This table holds the band gaps for 13 crystals of space group Pmm2 that contain arsenic. None of it is measured: the numbers were computed with LAK, using VASP. We did not relax the structures again here. They come from an earlier relaxation with PBE. Unlike the other columns, the mean atomic mass is simply worked out from the formula.

```
crystal       band gap (eV)  mean atomic mass (u)
In4As3P               0.526                  89.4
GaInSbAs              0.000                  95.3
GaInAsN               0.000                  68.4
AlInAsN               0.000                  57.7
RbCd3HgAs3            0.207                 106.0
Al3Ga3AsP5            2.108                  43.3
AlGaIn2As2N2          0.000                  63.0
AlInSbAs              0.677                  84.6
Al2In2Sb2AsP          0.730                  79.1
AlInAsP               1.822                  61.9
Ga2In2As3P            0.700                  78.1
AlIn3As4              0.787                  83.9
AlIn3Sb2As2           0.301                  95.6
```

Do not look for a trend between the mean atomic mass and the band gap here, because the table does not show one. For AlGaIn2As2N2 the mean atomic mass is 63.0 u and the band gap is 0.000 eV. For AlInAsP the mean atomic mass is almost the same, 61.9 u, but the band gap is 1.822 eV.